# Calculated density of states near the Fermi level, net spin moment per atom and work function of films with (110) faces that contain rhodium

In the table that follows, 11 films with (110) faces that contain rhodium are listed together with their density of states near the Fermi level, net spin moment per atom and work function. These values were not measured but calculated, with PBEsol in GPAW 26.7.0.

\begin{tabular}{lrrrrr}
\hline
crystal & crystal structure & film & DOS within 0.2 eV of the Fermi level (states/eV per atom) & net moment per atom (μB) & work function (eV) \\
\hline
Fe2CoRh(110) & Heusler & 4.1 Å & 0.7 & 2.2 & 4.82 \\
Mn2Fe3Rh5(110) & – & 10 Å, Mn at the surface & 1.0 & 2.2 & 4.71 \\
FeRh(110) & – & 10 Å, Fe at the surface & 0.9 & 2.1 & 4.91 \\
MnRh(110) & CsCl type & 6.3 Å & 1.2 & 2.0 & 4.71 \\
Zr2Fe3Rh5(110) & – & 10 Å, Zr at the surface & 1.0 & 1.1 & 3.95 \\
MgFeRh2(110) & – & 8 Å, Mg at the surface & 0.8 & 1.1 & 4.20 \\
FePdRh2(110) & – & 8 Å, Fe at the surface & 1.4 & 1.1 & 4.87 \\
MnRh2Re(110) & – & 8 Å, Re at the surface & 1.2 & 0.7 & 5.22 \\
NiRh2(110) & – & 8 Å, Ni at the surface & 1.7 & 0.4 & 4.71 \\
NiRh4(110) & – & 13 Å, Ni at the surface & 1.5 & 0.1 & 4.79 \\
V2RhIr(110) & – & 8 Å, Rh at the surface & 1.2 & 0.1 & 4.68 \\
\hline
\end{tabular}

The values of the density of states near the Fermi level spanned the range between Fe2CoRh(110), with 0.7 states/eV per atom, and NiRh2(110), with 1.7 states/eV per atom. The density of states near the Fermi level and the net spin moment per atom largely ran against each other: a higher density of states near the Fermi level usually came with a smaller net spin moment per atom. This did not hold for Mn2Fe3Rh5(110) and MgFeRh2(110). The density of states near the Fermi level of Mn2Fe3Rh5(110) was higher (1.0 states/eV per atom against 0.8 states/eV per atom), while its net spin moment per atom was larger (2.2 μB against 1.1 μB). The tendency was likewise broken by MnRh(110) when set beside Zr2Fe3Rh5(110). Its density of states near the Fermi level was higher, 1.2 states/eV per atom as opposed to 1.0 states/eV per atom for Zr2Fe3Rh5(110), while its net spin moment per atom was larger, 2.0 μB as opposed to 1.1 μB. For the 6 crystals that contain iron, the mean density of states near the Fermi level was 1.0 states/eV per atom. For the rest of the table it was 1.4 states/eV per atom.